This table gives calculated values of the mean nearest-neighbour distance, formation energy and net spin moment per atom for 12 crystals that contain cobalt. All calculations were carried out with PBE in VASP 6.6.1.

| crystal | structure | mean nearest-neighbour distance (Å) | formation energy (eV/atom) | net moment per atom (μB) |
|---|---|---|---|---|
| FeCoAgPb | F-43m | 2.7904 | 0.52 | 1.1 |
| Co8Ni3Ir3 | P3m1 | 2.4966 | 0.06 | 1.2 |
| Fe2Co2Ni7Pt | Pmm2 | 2.4887 | -0.06 | 1.1 |
| MnFe2CoNi8 | Pmm2 | 2.4868 | -0.09 | 1.3 |
| CoCu2 | C2/m | 2.4616 | 0.15 | 0.5 |
| CoGe2 | CdI2 type | 2.4224 | 0.04 | 0.1 |
| TiCoSi | Pnma | 2.3933 | -0.81 | 0.0 |
| Co3Bi2S2 | C2/m | 2.3115 | -0.24 | 0.1 |
| Li6CoO4 | P4_2/nmc | 1.9381 | -1.67 | 0.3 |
| Co2CuO4 | spinel | 1.9248 | -0.98 | 0.1 |
| Li3CoF6 | R-3 | 1.9076 | -2.50 | 0.2 |
| TiCo3O6 | R3 | 1.9047 | -1.56 | 0.3 |

If the crystals are compared in pairs, the one with the larger mean nearest-neighbour distance usually also has the higher formation energy. Compare Fe2Co2Ni7Pt with CoCu2: Fe2Co2Ni7Pt has the larger mean nearest-neighbour distance (2.4887 Å against 2.4616 Å) but the lower formation energy (-0.06 eV/atom against 0.15 eV/atom).

Compare Co2CuO4 and Li3CoF6. Their mean nearest-neighbour distances are close, 1.9248 Å and 1.9076 Å, yet their formation energies are not: -0.98 eV/atom for Co2CuO4 against -2.50 eV/atom for Li3CoF6. Averaged over the 3 crystals that contain oxygen, the formation energy is -1.40 eV/atom. The remaining crystals average -0.33 eV/atom. The formation energy ranges from -2.50 eV/atom for Li3CoF6 to 0.52 eV/atom for FeCoAgPb.